**Minimum direct gap and electron affinity of films with (0001) faces**

Each row gives one of 6 films with (0001) faces, with the minimum direct gap and electron affinity calculated with HSEsol in VASP. Relaxation of the crystal structures was done first, with r2SCAN.

```
crystal       crystal structure              film  minimum direct gap (eV)  electron affinity (eV)
C(0001)                P6_3/mmc  12.4 Å, H-capped                      3.2                   0.788
Na3Bi(0001)            P6_3/mmc            14.4 Å                      0.5                   2.713
ScInO3(0001)                R-3             4.8 Å                      3.5                   2.804
Ge(0001)               P6_3/mmc  13.4 Å, H-capped                      0.9                   3.763
GeO2(0001)               P3_221             9.5 Å                      5.5                   4.150
Te(0001)                 P3_121             6.0 Å                      1.1                   5.566
```

Sorting the table by electron affinity leaves the minimum direct gap without a clear pattern. Te(0001) has the largest electron affinity in the table (5.566 eV). The smallest belongs to C(0001) (0.788 eV).